Here are the density, mean nearest-neighbour distance and density of states near the Fermi level for 13 crystals that contain oxygen. All values were calculated with PBE, using VASP.

```
crystal            structure  density (g/cm³)  mean nearest-neighbour distance (Å)  DOS within 0.2 eV of the Fermi level (states/eV per atom)
Sr2NbAuO6              Fm-3m            6.624                               2.1804                                                       0.27
Ca2ScAuO4             P4/mmm            5.662                               2.2313                                                       0.27
KNbZnWO6               F-43m            6.298                               2.1355                                                       0.31
BiVO4                  P-4m2            7.247                               2.0431                                                       0.31
Cu2GeSnO4              P-3m1            5.486                               1.9381                                                       0.34
BaVO3       cubic perovskite            6.359                               2.1394                                                       0.37
SrCaHfAlO6             F-43m            5.764                               2.0939                                                       0.45
SrNbAl2O6              P-3m1            4.558                               1.9288                                                       0.49
V3IrO6                   R3m            3.484                               1.7632                                                       0.63
LiNiAsO4                 I-4            3.674                               1.8073                                                       0.75
CaCoO2                P4/mmm            4.628                               2.0531                                                       0.77
K5AuCO                   R3m            2.510                               2.6801                                                       0.83
CuO2                  rutile            5.371                               1.9149                                                       1.01
```

On the whole, the density of states near the Fermi level tends to be lower where the density is higher. Compare CuO2 and V3IrO6: the density is higher for CuO2 (5.371 g/cm³, against 3.484 g/cm³), but the density of states near the Fermi level is higher (1.01 states/eV per atom, against 0.63 states/eV per atom). If you separate the 3 crystals that contain niobium from the others, the mean density of states near the Fermi level comes to 0.36 states/eV per atom for them and 0.57 states/eV per atom for the rest.

PBE usually gives volumes slightly larger than measured, and so densities that are slightly too low.